The table below lists maximum shift of a host atom, outward shift of the neighbours and gap between filled and empty levels for 16 sulfur vacancies. All values were calculated at the PBE level with VASP.

| crystal | crystal structure | defect | max. shift of a host atom (Å) | mean outward shift of neighbours (Å) | gap between filled and empty levels (eV) |
|---|---|---|---|---|---|
| HfS2 | – | S vacancy, sheet, cell of 35 atoms | 0.39 | 0.394 | 0.0 |
| TiPbSO2 | P4mm | S vacancy, cell of 29 atoms | 0.20 | 0.201 | 0.0 |
| Sn2SeS3 | Ima2 | S vacancy (site 2 of 2), cell of 23 atoms | 0.44 | 0.120 | 0.4 |
| Na2S | antifluorite | S vacancy, cell of 47 atoms | 0.04 | 0.038 | 1.1 |
| NiS | P4_2/mmc | S vacancy, cell of 31 atoms | 0.06 | 0.004 | 0.0 |
| Zn3Cd2S5 | R3m | S vacancy (site 5 of 5), cell of 29 atoms | 0.71 | -0.015 | 1.3 |
| TlBiS2 | R-3m | S vacancy, cell of 27 atoms | 0.13 | -0.037 | 0.6 |
| Zn5SeS4 | I-4 | S vacancy, cell of 29 atoms | 0.63 | -0.117 | 1.9 |
| AlAgS2 | I-42d | S vacancy, cell of 31 atoms | 1.21 | -0.127 | 1.6 |
| MgMnS2 | Cm | S vacancy (next to 3 Mg and 2 Mn), cell of 31 atoms | 0.54 | -0.129 | 0.4 |
| Mg2SeS | R3m | S vacancy (site 1 of 2), cell of 31 atoms | 0.33 | -0.142 | 1.5 |
| MgZn3S4 | P3m1 | S vacancy (site 1 of 4), cell of 31 atoms | 0.88 | -0.173 | 1.8 |
| ZnCdHgS3 | P3m1 | S vacancy (next to 3 Cd and 1 Hg), +2% biaxial strain in the (0001) plane, cell of 23 atoms | 1.53 | -0.219 | 1.1 |
| Cd2HgS3 | P3m1 | S vacancy (next to 4 Cd), −1% biaxial strain in the (0001) plane, cell of 23 atoms | 0.70 | -0.290 | 0.7 |
| ScAgS2 | R3m | S vacancy (4-fold site), cell of 27 atoms | 1.88 | -0.422 | 1.2 |
| ScCuS2 | P3m1 | S vacancy (3-fold site), cell of 35 atoms | 0.69 | -0.660 | 1.3 |

The outward shift of the neighbours and the maximum shift of a host atom broadly move in opposite directions: a larger outward shift of the neighbours usually comes with a smaller maximum shift of a host atom. The S vacancy in Zn3Cd2S5 and the S vacancy in Mg2SeS do not follow this tendency. The S vacancy in Zn3Cd2S5 has the larger outward shift of the neighbours (-0.015 Å against -0.142 Å), but its maximum shift of a host atom (0.71 Å) is larger than that of the S vacancy in Mg2SeS (0.33 Å). The S vacancy in HfS2 has the largest outward shift of the neighbours in this set (0.394 Å). The smallest value is that of the S vacancy in ScCuS2 (-0.660 Å).